The substitution energy and change in volume per atom given here for 16 point defects in crystals that contain calcium came from PBEsol calculations run in the unnamed plane-wave code.

| crystal | crystal structure | defect | substitution energy (eV) | change in volume (%) |
|---|---|---|---|---|
| Ca3LiMgB3N6 | R-3m | O-doped, cell of 28 atoms | -1.5 | 0.44 |
| CaNi4O8 | R-3m | F-doped, cell of 26 atoms | -1.0 | -0.01 |
| Ca3Ag3SbAs2 | P-62m | Au-doped, cell of 54 atoms | -0.2 | -0.09 |
| Ca3SnO | Pm-3m | Ge-doped, cell of 40 atoms | 0.4 | -0.80 |
| CaRu4Sn6 | I-42m | Ga-doped, cell of 33 atoms | 0.6 | -0.86 |
| CaPdBN | P4/nmm | Ba-doped, cell of 64 atoms | 1.1 | 1.36 |
| CaAl2O4 | P2_1/m | Sc-doped, cell of 28 atoms | 1.7 | -1.29 |
| CaV2O5 | Pmmn | Cr-doped, cell of 32 atoms | 1.8 | -0.37 |
| CaFeP2O7 | P-1 | Ge-doped, cell of 44 atoms | 2.3 | 1.47 |
| CaTa4O11 | P6_322 | V-doped, cell of 32 atoms | 2.5 | -1.26 |
| SrCa4O5 | C2/m | S-doped, cell of 30 atoms | 3.1 | 4.22 |
| CaRuO3 | P6_322 | Na-doped, cell of 30 atoms | 3.2 | 0.38 |
| CaFe2Si4O12 | C2 | N-doped, cell of 38 atoms | 4.0 | -2.26 |
| CaGa2O4 | spinel | Na-doped, cell of 28 atoms | 4.6 | -0.52 |
| CaF2 | fluorite | Cd-doped, cell of 48 atoms | 5.4 | -0.11 |
| CaSO4 | Cmcm | Ag-doped, cell of 48 atoms | 8.6 | -0.24 |

Of all entries, S-doped SrCa4O5 had the largest change in volume per atom, at 4.22 %, and N-doped CaFe2Si4O12 the smallest, at -2.26 %. No clear connection between the change in volume per atom and the substitution energy appeared in these data. The defects were neutral, and their energies are for atoms exchanged with the pure elements.